This entry gives the calculated density of states near the Fermi level and outward shift of the neighbours for 21 point defects in crystals that contain copper, obtained with PBEsol in Quantum ESPRESSO.

```
crystal,crystal structure,defect,DOS within 0.4 eV of the Fermi level (states/eV per atom),mean outward shift of neighbours (Å)
AlCu3,Pmmn,"Cu-on-Al antisite, cell of 32 atoms",0.3,-0.013
CuO,P4_2/mmc,"O vacancy, cell of 31 atoms",0.6,-0.167
Al3CoCu2,P4/mmm,"Al vacancy (next to 6 Al and 8 Cu), cell of 23 atoms",0.3,-0.080
Zr3ZnCu2,Fd-3m,"Zn-on-Zr antisite, cell of 24 atoms",1.0,-0.039
Cu,fcc,"Cu vacancy, cell of 26 atoms",0.3,-0.025
Zr2CuSe4,spinel,"Cu-on-Se antisite, cell of 28 atoms",0.4,0.028
Al2CuRh,Pmm2,"Rh-on-Al antisite (next to 6 Cu and 2 Rh), cell of 24 atoms",0.4,0.105
Al3Ni2Cu,P4mm,"Ni-on-Cu antisite, cell of 24 atoms",0.4,-0.010
CuW,P4/mmm,"Cu-on-W antisite, −3% biaxial strain in the (001) plane, cell of 32 atoms",0.6,-0.013
AlCu,P4/mmm,"Al vacancy, +1.5% biaxial strain in the (001) plane, cell of 31 atoms",0.3,-0.053
CuRh2N2Cl2,R3m,"Cu-on-Rh antisite (site 2 of 2), cell of 28 atoms",0.5,0.127
TlCu2Te2,I4/mmm,"Cu-on-Tl antisite, cell of 25 atoms",0.4,0.014
Cu3Ag,Cu3Au type,"Cu-on-Ag antisite, cell of 32 atoms",0.3,-0.055
Cu3Au5,I4/mmm,"Au-on-Cu antisite (next to 8 Au and 4 Cu), cell of 32 atoms",0.3,0.048
LaCu2Ge2,I4/mmm,"Ge vacancy, cell of 24 atoms",0.4,-0.197
SrCu2Ge2,I4/mmm,"Ge vacancy, cell of 24 atoms",0.4,0.314
ZrCuSi2,P4/nmm,"Si-on-Cu antisite, cell of 32 atoms",0.2,0.029
YAl8Cu4,I4/mmm,"Y-on-Al antisite (14-fold site), cell of 26 atoms",0.3,0.058
CuSe2,Pnnm,"Se-on-Cu antisite, cell of 24 atoms",0.4,0.161
Cu3Pt,Cu3Au type,"Pt vacancy, cell of 31 atoms",0.5,-0.048
Hf2Cu,I4/mmm,"Cu vacancy, cell of 26 atoms",0.6,0.012
```

The table reveals no clear link between the outward shift of the neighbours and the density of states near the Fermi level.